# Single layers compared by effective electron mass and ionisation energy

The table below lists the effective electron mass and ionisation energy of 9 single layers, as calculated with PBE in Quantum ESPRESSO 7.5.

| crystal | electron mass (mₑ) | ionisation energy (eV) |
|---|---|---|
| GaInTe2 | 0.1 | 5.4 |
| Bi4TeS5 | 0.1 | 6.3 |
| Ga2NCl | 0.3 | 5.8 |
| HfSe2 | 0.3 | 5.6 |
| CuI | 0.3 | 4.8 |
| CdF2 | 0.6 | 8.8 |
| AlCl3 | 0.7 | 8.0 |
| FeCl3 | 2.3 | 7.3 |
| YCl3 | 2.9 | 8.4 |

Among the crystals listed, CdF2 has the highest ionisation energy, at 8.8 eV, and CuI the lowest, at 4.8 eV. The ionisation energy and the effective electron mass tend to increase together: where the ionisation energy is higher, the effective electron mass is mostly larger too. The tendency does not hold for Bi4TeS5 and CuI. With an ionisation energy of 6.3 eV, Bi4TeS5 exceeds CuI (4.8 eV) in this respect, but its effective electron mass of 0.1 mₑ is smaller than that of CuI, which is 0.3 mₑ.